Table of Young's modulus, transverse speed of sound and mean nearest-neighbour distance for crystals that contain niobium

This table gives the Young's modulus, transverse speed of sound and mean nearest-neighbour distance of 9 crystals that contain niobium, as obtained from PBE calculations carried out in the unnamed code.

| crystal | structure | Young's modulus (GPa) | transverse speed of sound (km/s) | mean nearest-neighbour distance (Å) |
|---|---|---|---|---|
| NbN | zinc blende | 82.28 | 2.1 | 2.06 |
| HfNbO4 | Cmmm | 233.58 | 3.4 | 2.07 |
| NbVN2 | Pmm2 | 543.19 | 5.6 | 2.14 |
| TaNb2N3 | Cm | 573.85 | 4.8 | 2.22 |
| Ba2ZrNbO6 | Fm-3m | 219.22 | 3.7 | 2.24 |
| Nb2S5 | I4/mmm | 48.05 | 2.7 | 2.34 |
| NbGe2 | P6_222 | 257.16 | 3.7 | 2.69 |
| NbVW2 | Cm | 199.64 | 2.3 | 2.70 |
| NbWMo2 | Heusler | 288.94 | 3.0 | 2.77 |

Looking down the table, one sees that the Young's modulus mostly follows the transverse speed of sound: crystals with a higher transverse speed of sound usually have a higher Young's modulus. The trend does not hold for Ba2ZrNbO6 and NbWMo2. Although Ba2ZrNbO6 has the higher transverse speed of sound of the two (3.7 km/s against 3.0 km/s), its Young's modulus is lower than that of NbWMo2 (219.22 GPa against 288.94 GPa). The Young's modulus is highest for TaNb2N3 (573.85 GPa) and lowest for Nb2S5 (48.05 GPa). The mean Young's modulus is 399.77 GPa for the 3 crystals that contain nitrogen and 207.77 GPa for all other entries.